The density, band gap, elastic constant C13 and transverse speed of sound of crystals of space group I4/mmm that contain nitrogen

Listed below are the density, band gap, elastic constant C13 and transverse speed of sound of 8 crystals of space group I4/mmm that contain nitrogen, each of them calculated at the PBE level with the unnamed plane-wave code.

```
crystal  density (g/cm³)  band gap (eV)  C13 (GPa)  transverse speed of sound (km/s)
W2MoN3            13.442           0.00      136.8                              3.56
Hf3CN2            13.223           0.00      108.8                              3.69
Sc3InN4            5.339           0.67      117.9                              4.91
Sc4InN5            5.126           0.25      112.6                              5.11
Sc3GaN4            4.855           0.59      127.8                              5.28
YSc4N5             4.606           0.00       97.2                              5.56
Sc3AlN4            4.172           0.40      124.5                              6.08
Sc3BN4             3.934           0.00      124.8                              5.37
```

Of all the crystals listed, Sc3AlN4 shows the highest transverse speed of sound (6.08 km/s), while the lowest transverse speed of sound belongs to W2MoN3 (3.56 km/s). The density and the transverse speed of sound tend to run in opposite directions here: a higher density usually goes together with a lower transverse speed of sound. The comparison between YSc4N5 and Sc3BN4 does not fit this picture. The density of YSc4N5 is 4.606 g/cm³, higher than the 3.934 g/cm³ of Sc3BN4, but the transverse speed of sound of YSc4N5 is higher, at 5.56 km/s compared with 5.37 km/s. The series Sc3BN4 5.37 km/s, Sc3AlN4 6.08 km/s, Sc3GaN4 5.28 km/s, Sc3InN4 4.91 km/s replaces one element by its heavier counterparts in the same group, but the transverse speed of sound does not change monotonically along it.